Results for point defects in crystals that contain silicon: defect formation energy and gap between filled and empty levels

The table lists the defect formation energy and gap between filled and empty levels of 11 point defects in crystals that contain silicon, calculated with LDA in VASP 6.6.1.

```
crystal    crystal structure                                                                    defect  defect formation energy (eV)  gap between filled and empty levels (eV)
Si7Ge3                   R3m                                         Cu interstitial, cell of 31 atoms                          1.35                                      0.00
Mg2SiSnN4                I-4                                         Mg interstitial, cell of 33 atoms                          4.18                                      0.69
Si5Ge3                    Cm                      Ge vacancy (next to 1 Ge and 3 Si), cell of 31 atoms                          2.89                                      0.00
SiSn3C4                P-43m                                       Sn-on-Si antisite, cell of 32 atoms                          1.84                                      1.57
Si4Ge3                   R3m                         Si-on-Ge antisite (site 3 of 6), cell of 42 atoms                         −0.01                                      0.30
Si7Ge                    R3m  H interstitial, +1% biaxial strain in the (0001) plane, cell of 33 atoms                          1.23                                      0.00
SiGe2SnO8               C2/m                                       Sn-on-Ge antisite, cell of 36 atoms                          0.66                                      2.38
Si5SnC6                 P3m1                                          H interstitial, cell of 49 atoms                          1.62                                      0.00
SiSn                    Imm2                         Sn-on-Si antisite (site 2 of 3), cell of 30 atoms                          0.13                                      0.00
Si4Ge5Sn                  Cm                         Sn-on-Ge antisite (site 4 of 5), cell of 30 atoms                          0.36                                      0.28
Si9Ge3N16                 P1                                Si vacancy (site 8 of 9), cell of 27 atoms                         10.14                                      0.59
```

The gap between filled and empty levels varies without a discernible dependence on the defect formation energy. Only neutral defects are treated, with energies computed for exchange of atoms with the pure elements.